Point defects in crystals that contain magnesium: maximum gap near the Fermi level and defect formation energy

We report here the maximum gap near the Fermi level and defect formation energy of 10 point defects in crystals that contain magnesium, as calculated at the PBE level in VASP 6.6.1.

```
crystal     crystal structure                                                defect  max. gap near the Fermi level (eV)  defect formation energy (eV)
Mg2SiGeO6                  R3                   Ge-on-Si antisite, cell of 40 atoms                               4.332                         2.979
Mg4NbAlO8                 I-4                      H interstitial, cell of 29 atoms                               3.215                         1.546
Mg3ZnO4                  R-3m                      O interstitial, cell of 33 atoms                               2.944                         2.378
Mg8TeSe3S4               P3m1                     Te interstitial, cell of 49 atoms                               1.611                         1.791
MgZn5O6                    R3             O vacancy (site 4 of 4), cell of 23 atoms                               1.353                         3.756
MgZn2O3                    Cm     Zn-on-Mg antisite (site 2 of 2), cell of 36 atoms                               1.317                         2.463
Mg2PCl                   P3m1                           P vacancy, cell of 35 atoms                               1.286                         3.537
MgZnCdTe3                P3m1  Te vacancy (next to 1 Cd and 3 Zn), cell of 23 atoms                               1.134                         2.534
MgCd2Te2Se               P3m1                          Mg vacancy, cell of 23 atoms                               1.099                         3.858
Mg2ZrTiS6                  R3            Mg vacancy (site 2 of 2), cell of 39 atoms                               1.032                         4.718
```

Broadly speaking, the defect formation energy and the maximum gap near the Fermi level move in opposite directions: where the former is higher, the latter is usually smaller. This tendency is not without exceptions. The Ge-on-Si antisite in Mg2SiGeO6 has a higher defect formation energy than the Te interstitial in Mg8TeSe3S4 (2.979 eV against 1.791 eV), yet its maximum gap near the Fermi level is larger (4.332 eV against 1.611 eV). The same holds for the O vacancy in MgZn5O6 relative to the Te vacancy in MgZnCdTe3. Although the defect formation energy of the O vacancy in MgZn5O6 (3.756 eV) is higher than that of the Te vacancy in MgZnCdTe3 (2.534 eV), the maximum gap near the Fermi level of the O vacancy in MgZn5O6 (1.353 eV) is larger than that of the Te vacancy in MgZnCdTe3 (1.134 eV). Values of the maximum gap near the Fermi level range from 1.032 eV for the Mg vacancy in Mg2ZrTiS6 to 4.332 eV for the Ge-on-Si antisite in Mg2SiGeO6. The energies given are for neutral defects, with the pure elements serving as the source and sink of atoms.